# Calculated work function and density of states near the Fermi level for films with (10-10) faces

For 19 films with (10-10) faces, work function and density of states near the Fermi level as calculated with PBE using the unnamed code.

```
crystal             crystal structure                   film  work function (eV)  DOS within 0.2 eV of the Fermi level (states/eV per atom)
Pd(10-10)                         hcp                  4.8 Å                 5.2                                                      1.862
NiCu3Pt2(10-10)                 P-3m1                  7.0 Å                 5.0                                                      0.851
Ta3Nb3P2C4(10-10)                   –  8 Å, P at the surface                 4.9                                                      0.617
FePt(10-10)                      R-3m                  5.5 Å                 4.8                                                      0.996
Co2NiSi6(10-10)                 P-3m1                  6.6 Å                 4.8                                                      0.505
Ru(10-10)                         hcp                 14.0 Å                 4.8                                                      1.283
PtSb2(10-10)                    P-3m1                 13.8 Å                 4.5                                                      0.490
Mn3Ga2InNi6(10-10)              P-3m1                  7.2 Å                 4.4                                                      0.662
TaW2(10-10)                         –  8 Å, W at the surface                 4.3                                                      0.989
TiNbAl2Ru4(10-10)                R-3m                  3.8 Å                 4.2                                                      0.953
TiTaN2(10-10)                   P-3m1                  7.6 Å                 4.1                                                      0.549
ZrHf5N6(10-10)                  P-62m                 14.2 Å                 4.0                                                      0.455
TiS(10-10)                  NiAs type                  5.6 Å                 3.9                                                      0.622
TiAgGe(10-10)                   P-62m                 11.7 Å                 3.9                                                      0.807
NbN(10-10)                  NiAs type                 12.9 Å                 3.6                                                      0.462
Ti2O(10-10)                 CdI2 type                 10.3 Å                 3.6                                                      1.244
Zr3VRu3Si2(10-10)               P-62m                 11.5 Å                 3.5                                                      0.883
LaInPt(10-10)                   P-62m                 20.2 Å                 2.9                                                      0.763
BaCu(10-10)                  P6_3/mmc                 11.6 Å                 2.7                                                      0.786
```

In this table, density of states near the Fermi level does not follow work function in any clear way. Averaged over the 3 crystals that contain nickel, work function is 4.7 eV. The remaining crystals average 4.1 eV. Work function ranges from 2.7 eV for BaCu(10-10) to 5.2 eV for Pd(10-10).